Crystals that contain tantalum: densities of states near the Fermi level

Calculations with PBE in VASP 6.6.1 supplied the densities of states near the Fermi level for the 6 crystals that contain tantalum listed here. The geometries were not optimised in these calculations but taken from an earlier relaxation with PBEsol. Unlike the other columns, the mean atomic mass was not calculated but derived from each formula.

```
crystal,DOS within 0.2 eV of the Fermi level (states/eV per atom),mean atomic mass (u)
TaAlOs2 (Heusler),0.050,147.10
ZrTa2B3 (P-3m1),0.260,80.93
ZrTa2C3 (P-3m1),0.283,81.53
TaCrC2 (R-3m),0.490,64.24
ZrTa2Ge3 (P-3m1),0.531,111.84
ZrTa2Si3 (P-3m1),0.542,89.56
```

No consistent connection between mean atomic mass and density of states near the Fermi level can be read from these values.